Calculated values (PBEsol, VASP) of the work function, mean nearest-neighbour distance and density of states near the Fermi level are tabulated for 12 films with (11-20) faces that contain hafnium.

\begin{tabular}{lrrrrr}
\hline
crystal & crystal structure & film & work function (eV) & mean nearest-neighbour distance (Å) & DOS within 0.2 eV of the Fermi level (states/eV per atom) \\
\hline
LuZrHf2(11-20) & P-6m2 & 6.4 Å & 3.19 & 3.008 & 1.2 \\
Zr3Hf2(11-20) & – & 8 Å, Hf at the surface & 3.22 & 2.996 & 1.2 \\
Mg2Zr5Hf3(11-20) & – & 8 Å, Mg at the surface & 3.32 & 3.029 & 1.2 \\
ZrHfCN(11-20) & P3m1 & 4.8 Å & 3.48 & 2.119 & 0.6 \\
HfWC(11-20) & P3m1 & 6.2 Å & 3.50 & 2.088 & 0.6 \\
Hf4CN3(11-20) & R-3m & 6.4 Å & 3.51 & 2.142 & 0.4 \\
HfTaC2(11-20) & R-3m & 6.4 Å & 3.82 & 2.110 & 0.4 \\
HfNbCN(11-20) & P3m1 & 7.7 Å & 3.91 & 2.124 & 0.6 \\
HfMoN2(11-20) & P-6m2 & 4.4 Å & 3.95 & 2.083 & 0.7 \\
Hf3Be2Sn5(11-20) & – & 8 Å, Be at the surface & 4.15 & 2.796 & 0.7 \\
HfTaN2(11-20) & P-6m2 & 7.5 Å & 4.17 & 2.108 & 0.5 \\
HfBe2(11-20) & P6/mmm & 5.7 Å & 4.35 & 2.305 & 0.9 \\
\hline
\end{tabular}

The largest mean nearest-neighbour distance in the table is found for Mg2Zr5Hf3(11-20) (3.029 Å), the smallest for HfMoN2(11-20) (2.083 Å). Crystals with a higher density of states near the Fermi level mostly have a larger mean nearest-neighbour distance as well. HfMoN2(11-20) and Hf4CN3(11-20) run against this. HfMoN2(11-20) has the higher density of states near the Fermi level (0.7 states/eV per atom against 0.4 states/eV per atom), but its mean nearest-neighbour distance, 2.083 Å, is smaller than the 2.142 Å of Hf4CN3(11-20).